## Crystals of space group P3m1: effective electron mass and minimum direct gap

This table holds effective electron mass and minimum direct gap for 6 crystals of space group P3m1. The values come from rVV10 calculations run in Quantum ESPRESSO. All structures used here come from a prior relaxation with PBE+D3(BJ). The mean atomic mass is fixed by the chemical formula rather than computed.

<table>
<tr><th>crystal</th><th>mean atomic mass (u)</th><th>electron mass (mₑ)</th><th>minimum direct gap (eV)</th></tr>
<tr><td>In4Se3S</td><td>91.0</td><td>0.1</td><td>0.340</td></tr>
<tr><td>Al4Se3S</td><td>47.1</td><td>0.5</td><td>2.151</td></tr>
<tr><td>PtSnS4</td><td>73.7</td><td>0.5</td><td>1.317</td></tr>
<tr><td>HfSnS4</td><td>70.9</td><td>0.6</td><td>1.528</td></tr>
<tr><td>ZrSnS4</td><td>56.4</td><td>0.6</td><td>1.466</td></tr>
<tr><td>CaClF</td><td>31.5</td><td>1.3</td><td>4.875</td></tr>
</table>

The minimum direct gap ranges from 0.340 eV for In4Se3S up to 4.875 eV for CaClF. The minimum direct gap and the mean atomic mass tend to move in opposite directions: a larger minimum direct gap usually comes with a lower mean atomic mass. Compare HfSnS4 with ZrSnS4. With 1.528 eV, HfSnS4 has a larger minimum direct gap than ZrSnS4 (1.466 eV), and still its mean atomic mass of 70.9 u is higher than that of ZrSnS4, which is 56.4 u.